# Results for crystals that contain zirconium: volume per atom, formation energy and effective electron mass

The table lists the calculated volume per atom, formation energy and effective electron mass of 14 crystals that contain zirconium. All values were obtained with r2SCAN+D3(BJ)-ATM in the unnamed code.

\begin{tabular}{lrrrr}
\hline
crystal & structure & volume per atom (Å³) & formation energy (eV/atom) & electron mass (mₑ) \\
\hline
Zr3HfO8 & P1 & 11.3 & -3.78 & 2.480 \\
MgZrTiO5 & Cmc2\_1 & 12.3 & -3.40 & 2.471 \\
ZrHf3O8 & P1 & 11.1 & -3.80 & 1.960 \\
BaZrAl2O6 & R32 & 10.8 & -3.20 & 1.590 \\
MgZr2O5 & Cmcm & 13.4 & -3.53 & 1.567 \\
ZrGeO4 & P2/c & 12.2 & -2.66 & 1.437 \\
ZrS2 & Pnma & 17.9 & -1.77 & 0.766 \\
ZrSi2GeO8 & Pm & 9.3 & -2.71 & 0.764 \\
BaSrZr2O6 & I-42m & 14.3 & -3.63 & 0.708 \\
Zr3HfO8 & C222 & 14.2 & -3.73 & 0.651 \\
Zr2AuIrSn2 & R3m & 21.8 & -0.86 & 0.630 \\
SrCaZr2O6 & Cmmm & 13.5 & -3.58 & 0.552 \\
K2La2ZrSn3O12 & I4mm & 13.5 & -2.71 & 0.420 \\
ZrPtSe2S2 & P2/m & 22.6 & -1.03 & 0.417 \\
\hline
\end{tabular}

Of the crystals listed, ZrPtSe2S2 has the largest volume per atom (22.6 Å³) and ZrSi2GeO8 the smallest volume per atom (9.3 Å³). The volumes per atom and effective electron masses in the table are broadly anticorrelated: crystals with a larger volume per atom mostly show a smaller effective electron mass. Counter to this tendency, the effective electron mass of MgZrTiO5 (2.471 mₑ) is larger than that of ZrSi2GeO8 (0.764 mₑ), even though the volume per atom of MgZrTiO5 is larger (12.3 Å³ vs 9.3 Å³). The tendency is also not followed by ZrS2 and SrCaZr2O6. A larger volume per atom is computed for ZrS2 (17.9 Å³) than for SrCaZr2O6 (13.5 Å³), whereas the effective electron mass of ZrS2, 0.766 mₑ, is larger than that of SrCaZr2O6, 0.552 mₑ. Comparable values of the volume per atom are obtained for MgZrTiO5 and ZrGeO4 (12.3 Å³ and 12.2 Å³). Their effective electron masses, however, are clearly different: 2.471 mₑ for MgZrTiO5 and 1.437 mₑ for ZrGeO4.